Crystals of space group P-3m1 and their elastic constant C33, density and Young's modulus

For 9 crystals of space group P-3m1 we calculated the elastic constant C33, density and Young's modulus with r2SCAN in the unnamed plane-wave code, and the table collects those values.

| crystal | C33 (GPa) | density (g/cm³) | Young's modulus (GPa) |
|---|---|---|---|
| Ta2NbC3 | 577.8 | 12.176 | 549.87 |
| Hf2TiC2N | 523.4 | 10.677 | 476.73 |
| YGa2N3 | 420.8 | 6.734 | 224.36 |
| Hf2CO | 408.5 | 13.118 | 320.10 |
| Na2PdC2 | 359.3 | 3.272 | 56.36 |
| LaIn2N3 | 280.9 | 7.862 | 170.30 |
| Ta2NbP3 | 254.7 | 9.396 | 237.41 |
| La2O3 | 133.8 | 6.584 | 114.82 |
| SnPb2S3 | 85.8 | 6.709 | 82.57 |

The Young's modulus spans from 56.36 GPa for Na2PdC2 up to 549.87 GPa for Ta2NbC3. If you sort by density, you'll see that the Young's modulus mostly goes up along with it, so a higher density tends to come with a higher Young's modulus. Not every crystal fits, though. Hf2CO has a density of 13.118 g/cm³ against 12.176 g/cm³ for Ta2NbC3, but its Young's modulus, at 320.10 GPa, is lower than the 549.87 GPa of Ta2NbC3. Averaged over the 4 crystals that contain carbon, the Young's modulus is 350.76 GPa, while the others come to 165.89 GPa.